Results for crystals of two elements: volume per atom and Fermi velocity

The table below lists the volume per atom and Fermi velocity of 7 crystals of two elements, all calculated with r2SCAN in VASP 6.6.1.

```
crystal  structure  volume per atom (Å³)  mean Fermi velocity (×10⁵ m/s)
ZnAg         Fd-3m                15.765                            14.8
NiCu          C2/m                10.901                             2.4
NbW3          Cmmm                16.376                             7.6
FeNi          R-3m                11.189                             3.7
ZrSi2       I4/mmm                16.382                             5.1
CoAs     NiAs type                13.428                             5.1
GeSn          P2/c                23.173                            11.3
```

On the whole, volume per atom and Fermi velocity rise together here: a larger volume per atom usually comes with a higher Fermi velocity. The trend does not hold for ZrSi2 and ZnAg. ZrSi2 has a larger volume per atom than ZnAg (16.382 Å³ and 15.765 Å³). Its Fermi velocity of 5.1 ×10⁵ m/s is still lower than the 14.8 ×10⁵ m/s of ZnAg. If you sort by volume per atom, GeSn comes out on top with 23.173 Å³, while NiCu sits at the bottom with 10.901 Å³.